# Table of density of states near the Fermi level and work function for films that contain nitrogen

For each of 6 films that contain nitrogen, the table shows the density of states near the Fermi level and work function. These figures were computed with vdW-DF-cx, using SIESTA. Relaxation of the structures was done earlier, using PBE.

| crystal | crystal structure | film | DOS within 0.2 eV of the Fermi level (states/eV per atom) | work function (eV) |
|---|---|---|---|---|
| CoN(110) | zinc blende | 7.5 Å | 0.75 | 5.2 |
| Zr2HfCN2(001) | Immm | 14.7 Å | 0.32 | 2.1 |
| TiMoN2(10-10) | P-3m1 | 9.9 Å | 0.44 | 4.1 |
| NbN(11-20) | NiAs type | 6.0 Å | 0.69 | 3.7 |
| MoN(11-20) | P6_3/mmc | 5.7 Å | 0.59 | 4.1 |
| Hf5CN4(110) | I4/m | 10.2 Å | 0.32 | 2.4 |

There is a broad trend in the table. A higher density of states near the Fermi level tends to go with a larger work function, though not in every case. Compare NbN(11-20) with TiMoN2(10-10). With 0.69 states/eV per atom against 0.44 states/eV per atom, NbN(11-20) has the higher density of states near the Fermi level. Its work function, however, is smaller, at 3.7 eV against 4.1 eV.